**Calculated mean nearest-neighbour distance and minimum direct gap of crystals of space group Cc**

Below are the mean nearest-neighbour distance and minimum direct gap of 12 crystals of space group Cc. They were calculated, not measured. The method was PBEsol, and the program was GPAW.

| crystal | mean nearest-neighbour distance (Å) | minimum direct gap (eV) |
|---|---|---|
| GeCO4 | 1.4505 | 4.3 |
| SnCO4 | 1.4852 | 2.6 |
| P2Te2O9 | 1.6400 | 3.7 |
| Si5GeN8 | 1.7446 | 4.2 |
| WSnO5 | 1.8679 | 1.7 |
| HfSnO4 | 1.9277 | 3.8 |
| Al2S3 | 2.2293 | 2.8 |
| Cd4SiS6 | 2.3377 | 1.4 |
| AlAgSeS | 2.3564 | 1.4 |
| Al2AsP | 2.3937 | 1.3 |
| Ga2TeSeS | 2.4142 | 1.9 |
| LiAsSe2 | 2.4700 | 0.6 |

Sorted by minimum direct gap, the table starts with LiAsSe2 at 0.6 eV. It ends with GeCO4 at 4.3 eV. In most pairs of crystals, the one with the larger minimum direct gap has the smaller mean nearest-neighbour distance. HfSnO4 and SnCO4 go against this tendency. HfSnO4 has the larger minimum direct gap, 3.8 eV against 2.6 eV. Yet its mean nearest-neighbour distance is larger, 1.9277 Å against 1.4852 Å. Taken together, the 3 crystals that contain selenium average 1.3 eV in minimum direct gap. The remaining crystals average 2.9 eV.